### Computed maximum atomic spin moment and maximum gap near the Fermi level for point defects in crystals that contain oxygen

I calculated the maximum atomic spin moment and maximum gap near the Fermi level of 11 point defects in crystals that contain oxygen with HSEsol, running the unnamed code, and set out the values in the table below. The geometries come from an earlier relaxation with r2SCAN.

```
crystal    crystal structure                                      defect  max. spin moment of an atom (μB)  max. gap near the Fermi level (eV)
ZrHfO4                 P-4m2                                       25% Y                              0.09                                5.51
NaLiNb2O6                 R3                Li vacancy, cell of 39 atoms                              0.13                                4.12
Sc2AlGaO6                 R3                  Zn-doped, cell of 40 atoms                              0.15                                5.40
Li2TaNbO6                 R3  Li vacancy (site 1 of 2), cell of 39 atoms                              0.18                                4.35
Si2GeO6                   C2           Cu interstitial, cell of 37 atoms                              0.25                                1.89
TiZnO3                   R-3                Zn vacancy, cell of 39 atoms                              0.26                                4.14
SrSnO3                  Imma                                     4.17% P                              0.47                                1.38
Ti2SiGeO8               Immm                Ti vacancy, cell of 35 atoms                              0.71                                1.70
Ba3Zr2O7              I4/mmm                Zr vacancy, cell of 23 atoms                              0.89                                2.27
MnNiO3                   R-3            O interstitial, cell of 41 atoms                              2.57                                2.85
CrReO4                 P-43m                                     12.5% N                              3.26                                0.56
```

Of the crystals in the table, ZrHfO4 with 25% Y has the largest maximum gap near the Fermi level, 5.51 eV, and CrReO4 with 12.5% N the smallest, 0.56 eV. I find that maximum gap near the Fermi level and maximum atomic spin moment tend to move in opposite directions: where the maximum gap near the Fermi level is larger, the maximum atomic spin moment is usually smaller. A counterexample: the O interstitial in MnNiO3 (maximum gap near the Fermi level 2.85 eV, maximum atomic spin moment 2.57 μB) and SrSnO3 with 4.17% P (maximum gap near the Fermi level 1.38 eV, maximum atomic spin moment 0.47 μB). The maximum gap near the Fermi level of the O interstitial in MnNiO3 is larger, yet its maximum atomic spin moment is larger.